**Table of change in volume per atom and distance to the site's neighbours for point defects in crystals that contain antimony**

For 9 point defects in crystals that contain antimony, the change in volume per atom and distance to the site's neighbours were calculated with rev-vdW-DF2, using VASP 6.6.1, and are listed below.

```json
[
  {"crystal": "Sb4Te5Se", "crystal structure": "P2/m", "defect": "12.5% Si", "change in volume (%)": -3.099, "mean distance to neighbours (Å)": 2.92},
  {"crystal": "GeBi2Sb2Te7", "crystal structure": "P3m1", "defect": "25% Zr", "change in volume (%)": -1.410, "mean distance to neighbours (Å)": 2.98},
  {"crystal": "SbI3", "crystal structure": "R-3", "defect": "As-doped, cell of 32 atoms", "change in volume (%)": -1.260, "mean distance to neighbours (Å)": 2.90},
  {"crystal": "Ge2Sb4Te5Se3", "crystal structure": "Pm", "defect": "Sn-doped, cell of 28 atoms", "change in volume (%)": -0.690, "mean distance to neighbours (Å)": 3.03},
  {"crystal": "BSbN2", "crystal structure": "P3m1", "defect": "S-doped, cell of 32 atoms", "change in volume (%)": 0.085, "mean distance to neighbours (Å)": 1.99},
  {"crystal": "Sb2Te2Se", "crystal structure": "R3m", "defect": "Pb-doped, cell of 35 atoms", "change in volume (%)": 0.462, "mean distance to neighbours (Å)": 3.14},
  {"crystal": "ScGeSbTe4", "crystal structure": "R3m", "defect": "In-doped, cell of 28 atoms", "change in volume (%)": 0.748, "mean distance to neighbours (Å)": 3.03},
  {"crystal": "GeSb2Se4", "crystal structure": "R3m", "defect": "Bi-doped, cell of 28 atoms", "change in volume (%)": 0.929, "mean distance to neighbours (Å)": 2.86},
  {"crystal": "GaGe2SbTe5", "crystal structure": "P3m1", "defect": "25% In", "change in volume (%)": 1.534, "mean distance to neighbours (Å)": 3.03}
]
```

Of all entries, Pb-doped Sb2Te2Se has the largest distance to the site's neighbours (3.14 Å) and S-doped BSbN2 the smallest distance to the site's neighbours (1.99 Å). The table shows no clear relation between the change in volume per atom and the distance to the site's neighbours. Averaged over the 6 crystals that contain tellurium, the distance to the site's neighbours is 3.02 Å. For the remaining crystals it is 2.58 Å.